# Table of ionisation energy, band gap and electron affinity for films that contain magnesium

For 17 films that contain magnesium we calculated the ionisation energy, band gap and electron affinity with HSE06 in VASP, and the results are gathered in the table below. These calculations start from structures that had already been relaxed with PBEsol.

```
crystal             crystal structure                     film  ionisation energy (eV)  band gap (eV)  electron affinity (eV)
MgGeO3(100)                      C2/m                    6.2 Å                   9.201          5.391                    3.81
MgSnO3(11-20)                     R-3                    7.9 Å                   7.913          2.884                    5.03
MgZnO2(11-20)                    P3m1                    6.5 Å                   6.949          3.891                    3.06
Mg4TeSeS2(11-20)                 P3m1                    4.2 Å                   6.785          3.954                    2.83
MgHg2SeS2(11-20)                 P3m1                    4.2 Å                   6.605          3.321                    3.28
Mg4TeSe3(010)                      Cm                   10.7 Å                   6.515          3.351                    3.16
Mg2Zn2TeSe3(11-20)                  –   8 Å, Te at the surface                   6.389          3.179                    3.21
MgCdTeS(11-20)                    R3m                    6.5 Å                   6.282          2.851                    3.43
Mg3ZnSnO5(100)                      –   9 Å, Sn at the surface                   6.231          1.869                    4.36
Mg3TeSeS(100)                    Imm2                    8.5 Å                   6.138          3.049                    3.09
MgZnHgTe3(11-20)                 P3m1                    6.7 Å                   5.702          2.286                    3.42
MgSnCS(11-20)                     R3m                    3.8 Å                   5.679          1.631                    4.05
Mg3Ge2O5(001)                       –  10 Å, Ge at the surface                   5.598          2.707                    2.89
MgGeAs2(110)                    I-42d                    6.3 Å                   5.546          0.995                    4.55
Mg2AsCl(11-20)                    R3m                    6.5 Å                   5.027          1.316                    3.71
Mg2SnS3(010)                     Immm                   11.0 Å                   4.713          2.337                    2.38
KLi3Mg4N4(101)                      –   12 Å, K at the surface                   1.820          0.430                    1.39
```

Crystals with a higher ionisation energy mostly have a larger band gap as well, although the trend is not strict. One exception to this is MgSnO3(11-20), which has a higher ionisation energy than Mg4TeSe3(010) (7.913 eV against 6.515 eV), yet its band gap of 2.884 eV is smaller than the 3.351 eV of Mg4TeSe3(010). Of all the crystals in the table, MgGeO3(100) has the largest band gap at 5.391 eV, while KLi3Mg4N4(101) has the smallest at 0.430 eV.